The table lists the density and lattice parameter a of 11 crystals of space group P3_121, calculated with PET-OMat-S in UPET. The mean atomic mass is not a result of the calculations. It follows directly from the chemical formula.

| crystal | density (g/cm³) | mean atomic mass (u) | a (Å) |
|---|---|---|---|
| VO2 | 2.37 | 27.65 | 5.6941 |
| AlAsO4 | 3.15 | 27.65 | 5.1412 |
| GaPO4 | 3.35 | 27.45 | 5.0097 |
| MgF2 | 1.54 | 20.77 | 5.9657 |
| CO2 | 3.28 | 14.67 | 4.0801 |
| SiO2 | 2.50 | 20.03 | 5.0097 |
| SrLi2SiO4 | 3.45 | 24.20 | 5.0698 |
| AlPO4 | 2.47 | 20.33 | 5.0500 |
| SnO2 | 4.63 | 50.24 | 5.4082 |
| HfO2 | 4.68 | 70.16 | 6.1807 |
| GeO2 | 4.02 | 34.88 | 5.0903 |

No crystal in the table has a lattice parameter a above that of HfO2, which is 6.1807 Å, and none has one below that of CO2, which is 4.0801 Å. There is a general trend in the table. When the mean atomic mass is higher, the lattice parameter a is in most cases larger as well. The trend does not hold for GeO2 and MgF2. Although GeO2 has the higher mean atomic mass, 34.88 u compared with 20.77 u, its lattice parameter a of 5.0903 Å is smaller than that of MgF2, 5.9657 Å.